### Comparing band gaps across crystals that contain arsenic

We calculated the band gaps of 10 crystals that contain arsenic with PBEsol+SOC. The calculations were run in GPAW. The results are in the table. The structures used here come from an earlier relaxation with r2SCAN. The mean atomic mass is not a calculated result. It follows from the formula.

```
crystal	structure	mean atomic mass (u)	band gap (eV)
GaInAs2	P-4m2	83.60	0.0
LaFeAsO	P4/nmm	71.42	0.0
TaAs	I4_1md	127.94	0.0
AlGa2SbAs2	P3m1	73.01	0.0
AlGaInAs3	Imm2	72.72	0.3
NaMgAs	P4/nmm	40.74	0.9
Al6GaAs6P	Cm	50.87	1.2
Al3GaAs2P2	Pm	45.31	1.3
KAs4IO6	P6/mmm	46.81	2.3
KAs4ClO6	P6/mmm	39.19	3.2
```

Taking only the 3 crystals that contain oxygen, the mean band gap is 1.8 eV. Taking all the others, it is 0.5 eV. There is a trend in the table. Crystals with a higher mean atomic mass tend to have a smaller band gap. The trend does not hold for KAs4IO6 and NaMgAs. KAs4IO6 has a mean atomic mass of 46.81 u and NaMgAs one of 40.74 u. Still, the band gap of KAs4IO6 is larger: 2.3 eV against 0.9 eV.